**Table of calculated gap between filled and empty levels and defect formation energy for point defects in crystals that contain platinum**

Listed below are 6 point defects in crystals that contain platinum together with their gap between filled and empty levels and defect formation energy. Each value is the result of a rev-vdW-DF2 calculation performed in Quantum ESPRESSO.

| crystal | crystal structure | defect | gap between filled and empty levels (eV) | defect formation energy (eV) |
|---|---|---|---|---|
| PtSn2Se5S | P3m1 | Se-on-Sn antisite (site 1 of 2), cell of 36 atoms | 0.000 | 1.468 |
| PdPtSe2S2 | P2_1 | Pt vacancy, cell of 23 atoms | 0.000 | 1.797 |
| PtSn2Se2S4 | P-3m1 | Pt vacancy, cell of 35 atoms | 0.095 | 3.690 |
| PtSnS4 | P3m1 | Ar interstitial, cell of 25 atoms | 0.241 | 2.288 |
| PtSnSe2S2 | Pm | S vacancy (next to 1 Pt and 2 Sn), cell of 23 atoms | 0.501 | 1.886 |
| HfPtSe2S2 | Pm | Pt-on-S antisite (next to 1 Hf and 2 Pt), cell of 24 atoms | 0.523 | 1.570 |

Of the crystals in the table, the Pt vacancy in PtSn2Se2S4 has the highest defect formation energy at 3.690 eV, and the Se-on-Sn antisite in PtSn2Se5S the lowest at 1.468 eV. No clear relation between the gap between filled and empty levels and the defect formation energy can be seen in this table.

The defects considered are neutral. Their energies are given relative to the pure elements, with which atoms are exchanged.